I computed the band gaps of 15 crystals of space group Cm that contain sulfur at the r2SCAN level with the unnamed code, and the table below summarizes the values. Prior to these calculations, the crystal structures were relaxed with PBE. Note on the mean atomic mass: it follows from the formula and does not depend on the calculations.

```
crystal     band gap (eV)  mean atomic mass (u)
Na4SiGeSO5            3.3                 25.39
Ti4SN4O               2.0                 29.56
Na4SiGeS6             2.7                 32.09
Zn7HgSe2S6            1.6                 63.03
Sn4TeSe2S5            0.4                 76.72
ZnCd3Se2S2            1.2                 78.08
Zn4Te2SeS             1.4                 78.47
In8TeSeS6             1.5                 82.34
Cd7HgSe2S6            1.0                 83.61
CdHgS2                0.6                 94.28
Hf4TeSe2S5            0.4                 96.65
Ta3SeS3               0.0                102.57
Ta3Se2S2              0.0                109.27
Cd5Te4S               0.7                110.45
Ta3Se3S               0.0                115.97
```

Looking at the mean atomic masses and band gaps together, a higher mean atomic mass is mostly accompanied by a smaller band gap. This does not hold for Cd7HgSe2S6 and Sn4TeSe2S5. Although the mean atomic mass of Cd7HgSe2S6 is higher (83.61 u compared with 76.72 u), its band gap of 1.0 eV is larger than the 0.4 eV of Sn4TeSe2S5. Of the crystals in the table, 3 contain tantalum. Their mean band gap is 0.0 eV, while that of the others is 1.4 eV.